The table lists energy above the bulk and layer spacing for 12 sheets that contain sulfur. We compute all values with MACE-MPA-0+D3(BJ) in MACE.

```
crystal        form  energy above the bulk (J/m²)  layer spacing (Å)
PtS2       2 layers                          0.62              4.858
HfTiS4     2 layers                          0.42              5.688
ZrS2       3 layers                          0.42              5.781
MnReS4     2 layers                          0.55              5.855
WS2        3 layers                          0.49              6.085
WMo3Se4S4  2 layers                          0.54              6.258
WMoSeS3    2 layers                          0.51              6.258
WMoSe2S2   3 layers                          0.52              6.270
W3MoSe2S6  2 layers                          0.50              6.283
Mo3Se2S4   2 layers                          0.56              6.287
WMo2Se3S3  2 layers                          0.54              6.338
W3Se2S4    2 layers                          0.52              6.363
```

In this table the energy above the bulk and the layer spacing show no clear relation.